Calculated values of degree of spin polarisation near the Fermi level, net spin moment per atom and density of states near the Fermi level for crystals that contain sulfur

I computed the degree of spin polarisation near the Fermi level, net spin moment per atom and density of states near the Fermi level of 6 crystals that contain sulfur at the PBEsol level with CP2K 2026.2, and the table below summarizes the values. The crystal structures had been relaxed with PBE before these calculations.

```
crystal             degree of spin polarisation (%)  net moment per atom (μB)  DOS within 0.2 eV of the Fermi level (states/eV per atom)
ScMn2CuS4 (P4/mmm)                             32.1                     0.343                                                       0.47
MnCuS2 (R-3m)                                  98.4                     1.000                                                       0.27
ScCo2CuS4 (P4/mmm)                              3.4                     0.187                                                       0.73
Na5NiSO2 (P4/mmm)                             100.0                     0.111                                                       0.61
MnCu2SnS4 (I-42m)                              18.1                     0.610                                                       0.11
ScFe2CuS4 (P4/mmm)                              6.9                     0.562                                                       0.58
```

The density of states near the Fermi level ranges from 0.11 states/eV per atom for MnCu2SnS4 to 0.73 states/eV per atom for ScCo2CuS4. As a rule, though with some exceptions, I find a smaller net spin moment per atom for crystals whose density of states near the Fermi level is higher. For MnCuS2 and MnCu2SnS4, the trend is reversed: MnCuS2 has the higher density of states near the Fermi level of the two (0.27 states/eV per atom and 0.11 states/eV per atom), but the net spin moment per atom of MnCuS2 (1.000 μB) is larger than that of MnCu2SnS4 (0.610 μB). Averaged over the 3 crystals that contain manganese, the density of states near the Fermi level is 0.28 states/eV per atom. For the remaining crystals, the mean is 0.64 states/eV per atom.